## Volume per atom and density for crystals of two elements: calculated values

Here we have 9 crystals of two elements. Their volume per atom and density were computed with rVV10, using the unnamed plane-wave code. The formula alone gives the mean atomic mass, so that column does not depend on the calculations.

| crystal | structure | mean atomic mass (u) | volume per atom (Å³) | density (g/cm³) |
|---|---|---|---|---|
| MoO3 | Cmcm | 36.0 | 12.8 | 4.651 |
| TiS3 | P2_1/m | 36.0 | 19.1 | 3.128 |
| ZnO | P4/nmm | 40.7 | 13.8 | 4.901 |
| GeSe2 | Pa-3 | 76.9 | 26.3 | 4.852 |
| GeSn | Pmma | 95.7 | 30.7 | 5.171 |
| SnSe | Pnma | 98.8 | 28.8 | 5.689 |
| GeTe | R-3m | 100.1 | 30.0 | 5.535 |
| PdTe2 | Pbca | 120.5 | 25.8 | 7.746 |
| Bi2Se3 | R3m | 131.0 | 30.4 | 7.165 |

The volume per atom and the mean atomic mass move in the same direction for most of these crystals, with a larger volume per atom generally meaning a higher mean atomic mass. The tendency does not hold for GeSn compared with PdTe2. Although the volume per atom of GeSn is larger, at 30.7 Å³ against 25.8 Å³, its mean atomic mass of 95.7 u is lower than the 120.5 u of PdTe2. Taking the 3 crystals that contain germanium on their own gives a mean volume per atom of 29.0 Å³, against 21.8 Å³ for the others. At one end of the volume per atom range we find GeSn with 30.7 Å³, and at the other end MoO3 with 12.8 Å³. With volumes per atom of 26.3 Å³ and 25.8 Å³, GeSe2 and PdTe2 are almost alike in this respect, yet their mean atomic masses differ clearly (76.9 u and 120.5 u).